**Calculated volume per atom and effective electron mass of crystals that contain magnesium**

Here are 9 crystals that contain magnesium, each with its volume per atom and effective electron mass as calculated with PBE+D4 in CP2K 2026.2.

```
crystal        structure  volume per atom (Å³)  electron mass (mₑ)
MgZnH4O4            P2/m                 8.249                0.38
MgCO3               R-3c                 9.648                1.15
Mg5ZnO6             Cmmm                 9.728                0.30
MgZn2O3            I-4m2                12.175                0.21
Rb4SrMgZn2F12     I4/mmm                16.140                0.57
MgCdS2              R-3m                18.741                0.29
MgZn2S3            I-4m2                20.598                0.19
MgZnSe2              R3m                24.734                0.12
Mg4Zn3CdTe8          R3m                31.794                0.10
```

Crystals with a larger effective electron mass tend to have a smaller volume per atom. Rb4SrMgZn2F12 and Mg5ZnO6 go against this. Rb4SrMgZn2F12 has the larger effective electron mass (0.57 mₑ against 0.30 mₑ), yet its volume per atom is larger (16.140 Å³ against 9.728 Å³). Averaged over the 4 crystals that contain oxygen, the volume per atom is 9.950 Å³. For the others it is 22.401 Å³.